### Point defects in crystals that contain aluminium: change in volume per atom and distance to the site's neighbours

The table below lists the change in volume per atom and distance to the site's neighbours of 9 point defects in crystals that contain aluminium. All values were calculated with MS2 in GPAW.

| crystal | crystal structure | defect | change in volume (%) | mean distance to neighbours (Å) |
|---|---|---|---|---|
| LiAl | Fd-3m | 12.5% Zn | -2.10 | 2.659 |
| AlRh | CsCl type | Zn-doped, cell of 32 atoms | -0.12 | 2.604 |
| Al3GaP2N2 | Pm | Sb-doped, cell of 32 atoms | 2.17 | 2.522 |
| AlAs | wurtzite | 25% Ge | 1.49 | 2.465 |
| Al2GaN3 | P3m1 | As-doped, cell of 24 atoms | 7.33 | 2.234 |
| Al2PN | P3m1 | 25% Cd | 2.24 | 2.204 |
| Al5InN6 | P3m1 | 16.7% C | 2.85 | 2.011 |
| AlN | wurtzite | 25% Zn | 2.93 | 1.984 |
| GaAlN2 | P-4m2 | 25% O | 2.44 | 1.949 |

LiAl with 12.5% Zn came out with the largest distance to the site's neighbours, 2.659 Å, and GaAlN2 with 25% O with the smallest distance to the site's neighbours, 1.949 Å. I found that a larger change in volume per atom usually went together with a smaller distance to the site's neighbours. An exception to this was As-doped Al2GaN3: its change in volume per atom (7.33 %) was larger than that of GaAlN2 with 25% O (2.44 %), but its distance to the site's neighbours (2.234 Å) was larger than that of GaAlN2 with 25% O (1.949 Å). For the 6 crystals that contain nitrogen, the mean distance to the site's neighbours came to 2.151 Å, compared with 2.576 Å for all the others.